Data set of maximum atomic spin moment and gap between filled and empty levels for point defects in crystals that contain silicon

Each row of the table is one of 10 point defects in crystals that contain silicon, and the columns give the maximum atomic spin moment and gap between filled and empty levels. All values come from calculations with PBEsol, run in CP2K. The geometries were not relaxed with the method used for the values here, but with HSE06.

| crystal | crystal structure | defect | max. spin moment of an atom (μB) | gap between filled and empty levels (eV) |
|---|---|---|---|---|
| Si3N4 | P6_3/m | Au-doped, cell of 42 atoms | 0.274 | 0.13 |
| MgSiO3 | C2/c | Bi-doped, cell of 40 atoms | 0.351 | 0.34 |
| ZnCu2SiS4 | Pmn2_1 | In-doped, cell of 32 atoms | 0.405 | 0.00 |
| ZrSiO4 | I4_1/amd | Bi-doped, cell of 48 atoms | 0.421 | 0.45 |
| SiN2 | Pa-3 | Rh-doped, cell of 48 atoms | 0.463 | 0.12 |
| SiO2 | P3_221 | Mg-doped, cell of 27 atoms | 0.481 | 0.63 |
| HfSiO4 | I4_1/amd | Ir-doped, cell of 48 atoms | 0.685 | 0.48 |
| Bi2SiO5 | Cmc2_1 | Ge-doped, cell of 32 atoms | 0.713 | 0.94 |
| SiGe4SnN8 | I-4 | Ge vacancy, cell of 27 atoms | 0.835 | 0.00 |
| BaSi2 | Pnma | Fe-doped, cell of 48 atoms | 3.311 | 0.33 |

In this table, the maximum atomic spin moment and the gap between filled and empty levels show no clear relation to each other.